### The work function and density of states near the Fermi level of films with (001) faces from calculation

Calculations with BLYP in SIESTA gave the work function and density of states near the Fermi level for 9 films with (001) faces, which are tabulated below. All calculations used structures previously relaxed with r2SCAN.

| crystal | crystal structure | film | work function (eV) | DOS within 0.2 eV of the Fermi level (states/eV per atom) |
|---|---|---|---|---|
| Nb4O5(001) | P4_2/nmc | 7.2 Å | 3.5 | 0.3 |
| NiSi(001) | P2_13 | 8.9 Å | 4.2 | 0.3 |
| Ni3Se4(001) | C2/m | 10.5 Å | 4.8 | 0.7 |
| ScC(001) | rock salt | 18.5 Å | 3.7 | 0.8 |
| Rh2WO6(001) | P4_2/mnm | 4.5 Å | 4.6 | 0.8 |
| Ti2N(001) | rutile | 6.0 Å | 2.2 | 1.0 |
| Sr2AlO4(001) | I4/mmm | 12.4 Å | 3.5 | 1.1 |
| RhRu2(001) | C2/m | 18.4 Å | 4.4 | 1.1 |
| V3Cu2(001) | I4/mmm | 6.9 Å | 3.9 | 1.3 |

We found no systematic connection between the density of states near the Fermi level and the work function here.